Calculations with LDA (VWN) in FLEUR gave the Fermi velocity and density of states near the Fermi level listed here for 12 crystals of three elements. Geometries were taken from a prior relaxation with PBEsol. The column of mean atomic mass is derived from the formula alone and involves no calculation.

| crystal | mean atomic mass (u) | mean Fermi velocity (×10⁵ m/s) | DOS within 0.2 eV of the Fermi level (states/eV per atom) |
|---|---|---|---|
| TaNbP2 (P-6m2) | 84.0 | 3.45 | 0.18 |
| LiAlAg2 (Heusler) | 62.4 | 12.20 | 0.27 |
| CuAgSn2 (P-3m1) | 102.2 | 10.57 | 0.35 |
| LiSnBi (half-Heusler) | 111.5 | 5.95 | 0.35 |
| LiIn2Rh (Heusler) | 84.9 | 9.05 | 0.37 |
| LuIn2Ge (P4/mmm) | 119.3 | 7.50 | 0.38 |
| HfTiSi2 (Cmmm) | 70.6 | 4.01 | 0.50 |
| ZrNbSi2 (Pmmm) | 60.1 | 5.13 | 0.57 |
| NbAl2Pt (I-4m2) | 85.5 | 3.28 | 0.77 |
| Co2NiCu (I4/mmm) | 60.0 | 2.62 | 1.19 |
| CoNi2Pd (F-43m) | 70.7 | 1.98 | 1.50 |
| TiTaSi (half-Heusler) | 85.6 | 2.45 | 1.53 |

The density of states near the Fermi level and the Fermi velocity tend to move in opposite directions: a higher density of states near the Fermi level usually goes with a lower Fermi velocity. LiIn2Rh departs from this pattern relative to TaNbP2. Its density of states near the Fermi level is higher, 0.37 states/eV per atom against 0.18 states/eV per atom, while its Fermi velocity is higher, 9.05 ×10⁵ m/s against 3.45 ×10⁵ m/s. At 12.20 ×10⁵ m/s, the Fermi velocity of LiAlAg2 is the highest in the table. The lowest is that of CoNi2Pd, at 1.98 ×10⁵ m/s.